Sheets that contain zirconium compared by mean nearest-neighbour distance, layer spacing, band gap and energy above the bulk

This table covers 8 sheets that contain zirconium. Its columns hold the mean nearest-neighbour distance, layer spacing, band gap and energy above the bulk, which we obtain from PBE+D3(BJ) calculations in VASP.

```
crystal,form,mean nearest-neighbour distance (Å),layer spacing (Å),band gap (eV),energy above the bulk (J/m²)
Zr2TeSe3,2 layers,2.71,6.2632,0.00,0.478
ZrTeSe,5 layers,2.75,6.3531,0.00,0.514
Zr2TeSeS2,2 layers,2.63,6.1437,0.00,0.444
LaZrBr2,2 layers,2.91,9.8079,0.00,0.336
Zr2HfSe6,2 layers,2.67,6.0747,0.30,0.457
ZrTiS6,2 layers,2.29,8.7513,0.39,0.440
ZrHfTeO3,2 layers,2.18,8.2245,0.97,0.389
ZrHfP2Cl2,2 layers,2.56,5.9840,1.20,0.401
```

Crystals with a larger band gap mostly have a smaller mean nearest-neighbour distance. The tendency fails for Zr2HfSe6 against Zr2TeSeS2: the band gap of Zr2HfSe6 is larger (0.30 eV versus 0.00 eV), and still its mean nearest-neighbour distance is larger (2.67 Å versus 2.63 Å). The 3 crystals that contain hafnium have a mean band gap of 0.82 eV, while the others average 0.08 eV.